The table lists volume per atom, formation energy, density of states near the Fermi level and Fermi velocity for 10 crystals that contain carbon, all calculated with r2SCAN+SOC in the unnamed code.

| crystal | structure | volume per atom (Å³) | formation energy (eV/atom) | DOS within 0.2 eV of the Fermi level (states/eV per atom) | mean Fermi velocity (×10⁵ m/s) |
|---|---|---|---|---|---|
| Hf2AlC | R-3m | 16.480 | -0.76 | 0.26 | 5.94 |
| TaNbCN | R3m | 11.030 | -0.95 | 0.27 | 8.07 |
| HfTaCN | R3m | 11.412 | -1.26 | 0.28 | 7.72 |
| ZrTaCN | R3m | 11.652 | -1.26 | 0.29 | 7.53 |
| Ta2GaC | R3m | 14.117 | -0.61 | 0.35 | 5.23 |
| MoSiC2 | R3m | 11.607 | 0.22 | 0.35 | 3.14 |
| MoGeC2 | R3m | 12.493 | 0.54 | 0.36 | 3.24 |
| Nb2GaC | R3m | 14.408 | -0.63 | 0.38 | 4.94 |
| GaMo2C | R3m | 13.140 | -0.15 | 0.49 | 4.75 |
| TiNbC | P3m1 | 13.535 | -0.67 | 0.94 | 2.71 |

- Of all entries, TiNbC comes out with the highest density of states near the Fermi level (0.94 states/eV per atom) and Hf2AlC with the lowest density of states near the Fermi level (0.26 states/eV per atom).
- As a rule, though with exceptions, the density of states near the Fermi level is lower in crystals whose Fermi velocity is higher.
- An exception is Nb2GaC against MoSiC2. Its Fermi velocity is higher (4.94 ×10⁵ m/s against 3.14 ×10⁵ m/s), yet its density of states near the Fermi level is higher (0.38 states/eV per atom against 0.35 states/eV per atom).
- Also off the trend are HfTaCN and Hf2AlC. The Fermi velocity of HfTaCN is higher (7.72 ×10⁵ m/s against 5.94 ×10⁵ m/s), while its density of states near the Fermi level is higher than that of Hf2AlC (0.28 states/eV per atom against 0.26 states/eV per atom).
- Mean density of states near the Fermi level: 0.53 states/eV per atom for the 3 crystals that contain niobium, 0.34 states/eV per atom for all others.